## Calculated lattice parameter a and effective electron mass of crystals of space group I-4 that contain oxygen

Listed here are 7 crystals of space group I-4 that contain oxygen together with their lattice parameter a and effective electron mass. The calculations used r2SCAN+rVV10 as implemented in the unnamed code.

| crystal | a (Å) | electron mass (mₑ) |
|---|---|---|
| Hf2SiGeO8 | 4.78 | 1.48 |
| ZrHfSiGeO8 | 4.79 | 2.24 |
| Sc2TaVO8 | 4.92 | 3.42 |
| Sc2TaNbO8 | 4.98 | 2.38 |
| Sc2TaBiO8 | 5.05 | 1.26 |
| SrMgMoPbO6 | 5.56 | 1.19 |
| BaCaWPbO6 | 5.83 | 0.88 |

Crystals with a larger lattice parameter a mostly have a smaller effective electron mass. The trend does not hold for Sc2TaVO8 and Hf2SiGeO8. Although the lattice parameter a of Sc2TaVO8 is larger (4.92 Å versus 4.78 Å), its effective electron mass is larger (3.42 mₑ versus 1.48 mₑ). Lattice parameter a ranges from 4.78 Å for Hf2SiGeO8 up to 5.83 Å for BaCaWPbO6.